Calculated density and maximum atomic spin moment of crystals of the Cu3Au type

Calculations with VASP 6.6.1 at the rSCAN level furnish the density and maximum atomic spin moment of the 9 crystals of the Cu3Au type collected in the following table.

```
crystal,density (g/cm³),max. spin moment of an atom (μB)
FePt3,18.09,3.50
Ni3Pt,12.99,0.84
Fe3Pt,11.53,3.04
CoPd3,11.16,2.24
Co3Pd,9.84,2.00
InNi3,9.56,0.33
FeNi3,8.92,3.15
FeCo3,8.79,2.86
InFe3,8.49,2.69
```

- The maximum atomic spin moment does not appear to follow the density in any consistent way here.
- Of the crystals in the table, FePt3 has the highest density, at 18.09 g/cm³, and InFe3 the lowest, at 8.49 g/cm³.
- For the other crystals the mean density is 9.46 g/cm³, while for the 3 that contain platinum it is 14.20 g/cm³.